**Calculated density and mean nearest-neighbour distance for crystals of space group P-6m2 that contain nitrogen**

The table covers 9 crystals of space group P-6m2 that contain nitrogen. Its columns give the density and mean nearest-neighbour distance, computed with PBE in VASP. One column is different: the mean atomic mass is taken from the formula, not from the calculations.

| crystal | mean atomic mass (u) | density (g/cm³) | mean nearest-neighbour distance (Å) |
|---|---|---|---|
| Na6PN | 22.87 | 1.8 | 2.67 |
| Na6AsN | 28.36 | 2.2 | 2.68 |
| Ti4Al2CN | 33.93 | 4.1 | 2.29 |
| LiCo6N4 | 37.87 | 7.4 | 2.02 |
| NbMoN2 | 54.22 | 8.6 | 2.19 |
| WMo7N8 | 60.47 | 9.9 | 2.16 |
| W2Mo5N7 | 67.53 | 10.9 | 2.18 |
| La4N2O3 | 70.18 | 6.4 | 2.45 |
| W2Mo3N5 | 72.56 | 11.7 | 2.18 |

Of all the crystals here, Na6AsN has the largest mean nearest-neighbour distance: 2.68 Å. At the other end sits LiCo6N4, with 2.02 Å. Crystals with a larger mean nearest-neighbour distance tend to have a lower density. The rule is not strict. W2Mo5N7 is an exception. Its mean nearest-neighbour distance is larger than that of LiCo6N4 (2.18 Å against 2.02 Å). Yet its density is higher: 10.9 g/cm³ against 7.4 g/cm³.